The table below lists the c-axis thermal expansion coefficients at 300 K of 11 crystals of space group R-3m, calculated with PET-OMAD-S in UPET. The column for the mean atomic mass is taken from the formula rather than from the calculations.

| crystal | mean atomic mass (u) | c-axis thermal expansion coefficient at 300 K (×10⁻⁶/K) |
|---|---|---|
| K4CdAs2 | 60 | 87.28 |
| CsBiS2 | 102 | 22.17 |
| ZnGeN2 | 42 | 12.20 |
| NaTiS2 | 34 | 11.83 |
| LuTlS2 | 111 | 10.74 |
| SiGe | 50 | 7.35 |
| TiTaC2 | 63 | 7.04 |
| K4ZnAs2 | 53 | 6.72 |
| CoPdO2 | 49 | 4.36 |
| HfTaC2 | 96 | 3.53 |
| ZrHfN2 | 74 | 0.98 |

Of all the crystals listed, K4CdAs2 comes out with the largest c-axis thermal expansion coefficient at 300 K (87.28 ×10⁻⁶/K), while ZrHfN2 has the smallest (0.98 ×10⁻⁶/K). The mean atomic mass and the c-axis thermal expansion coefficient at 300 K vary largely independently of each other across the table.